Below are the formation energy and net spin moment per atom of 8 crystals that contain nickel, each calculated with PBE using the unnamed code.

```
crystal	structure	formation energy (eV/atom)	net moment per atom (μB)
MnNi	CsCl type	-0.04	2.18
Fe3NiPt	P2/m	-0.05	1.81
FeNi2	I4/mmm	-0.05	1.28
FeNi4Pt2	R-3m	-0.01	0.86
Ni3SO6	R3	-0.63	0.60
Al7Co4Ni3	P3m1	-0.13	0.33
NiSnPF	P4/mmm	-0.47	0.19
Cr2NiO3	P-3m1	-1.01	0.00
```

I find the highest formation energy for FeNi4Pt2 (-0.01 eV/atom) and the lowest for Cr2NiO3 (-1.01 eV/atom). As a rule, the net spin moment per atom is larger where the formation energy is higher, with some exceptions.

Compare FeNi4Pt2 with Fe3NiPt: FeNi4Pt2 has the higher formation energy (-0.01 eV/atom versus -0.05 eV/atom), but a net spin moment per atom (0.86 μB) that is smaller than that of Fe3NiPt (1.81 μB). For the 3 entries that contain iron, the mean formation energy comes to -0.04 eV/atom. For the others it is -0.46 eV/atom.